**Crystals of two elements compared by density of states near the Fermi level and Fermi velocity**

We calculated the density of states near the Fermi level and Fermi velocity of 12 crystals of two elements with TPSS, running the calculations in VASP. The table gathers the results. Unlike the other values, the mean atomic mass is simply worked out from the formula of each crystal.

| crystal | structure | DOS within 0.2 eV of the Fermi level (states/eV per atom) | mean Fermi velocity (×10⁵ m/s) | mean atomic mass (u) |
|---|---|---|---|---|
| NbB2 | P6/mmm | 0.3 | 8.16 | 38.18 |
| InP | WC type | 0.5 | 8.35 | 72.90 |
| ScAg | CsCl type | 0.8 | 4.47 | 76.41 |
| PrO | rock salt | 2.6 | 1.17 | 78.45 |
| CdAg | CsCl type | 0.3 | 15.05 | 110.14 |
| AgSn2 | I4/mmm | 0.4 | 9.78 | 115.10 |
| TiPt | CsCl type | 1.4 | 3.90 | 121.47 |
| IrRu | CsCl type | 1.5 | 4.22 | 146.64 |
| AgRe | Cmmm | 0.8 | 5.67 | 147.04 |
| AgPt | NiAs type | 0.4 | 8.51 | 151.48 |
| PbSb | WC type | 0.6 | 10.97 | 164.48 |
| Au3Pb | Fm-3m | 0.2 | 10.50 | 199.53 |

There is a tendency here, though not a strict law. A higher density of states near the Fermi level generally goes with a lower Fermi velocity. The trend breaks for PbSb and NbB2: PbSb has a higher density of states near the Fermi level (0.6 states/eV per atom, against 0.3 states/eV per atom for NbB2), but the Fermi velocity of PbSb is higher, at 10.97 ×10⁵ m/s against 8.16 ×10⁵ m/s. The highest Fermi velocity belongs to CdAg (15.05 ×10⁵ m/s), the lowest to PrO (1.17 ×10⁵ m/s).